For 9 sheets that contain sulfur, the layer spacing, work function and energy above the bulk were calculated with PBE+D3(BJ) using the unnamed code, and the results are collected in the following table.

```
crystal	form	layer spacing (Å)	work function (eV)	energy above the bulk (J/m²)
Zr3SnS8	2 layers	5.78	6.51	0.401
TaBiS4	4 layers	5.84	6.11	0.442
NbMoS4	2 layers	5.88	6.05	0.619
TaWS4	3 layers	5.93	5.85	0.617
GeSeS	2 layers	5.88	5.67	0.368
Ta2NiS5	2 layers	6.03	5.49	0.485
NiPS3	2 layers	6.19	5.23	0.388
ReMoS4	3 layers	6.02	4.44	0.595
TiPS3	3 layers	6.12	4.23	0.439
```

In these crystals, a larger layer spacing generally goes along with a smaller work function. The trend does not hold for every pair. For TaWS4 the layer spacing is 5.93 Å, larger than the 5.88 Å of GeSeS, but the work function of TaWS4 is 5.85 eV, which is larger than the 5.67 eV found for GeSeS.